Here we list 7 films with (001) faces that contain germanium together with their mean nearest-neighbour distance and surface energy. The values are results of PET-OMAD-S calculations that we run in UPET 0.3.1.

```
crystal	crystal structure	film	mean nearest-neighbour distance (Å)	surface energy (J/m²)
RuGe(001)	P2_13	12.2 Å	2.45	1.88
WSiGe(001)	C2/m	12.2 Å	2.59	1.56
GeO2(001)	I4_1/amd	6.8 Å	1.89	1.83
Mg6SiGe2(001)	Immm	20.2 Å	2.73	0.83
Ta3Si2Ge4(001)	C222	20.0 Å	2.60	1.64
NbIrGe(001)	Pnma	11.2 Å	2.52	2.45
GeTe(001)	rock salt	4.3 Å	2.74	0.27
```

The table shows a tendency for surface energy to fall where mean nearest-neighbour distance rises. One departure is seen for NbIrGe(001), whose mean nearest-neighbour distance of 2.52 Å is larger than the 1.89 Å of GeO2(001), while its surface energy of 2.45 J/m² is higher than the 1.83 J/m² of GeO2(001). The mean nearest-neighbour distance ranges from 1.89 Å for GeO2(001) to 2.74 Å for GeTe(001).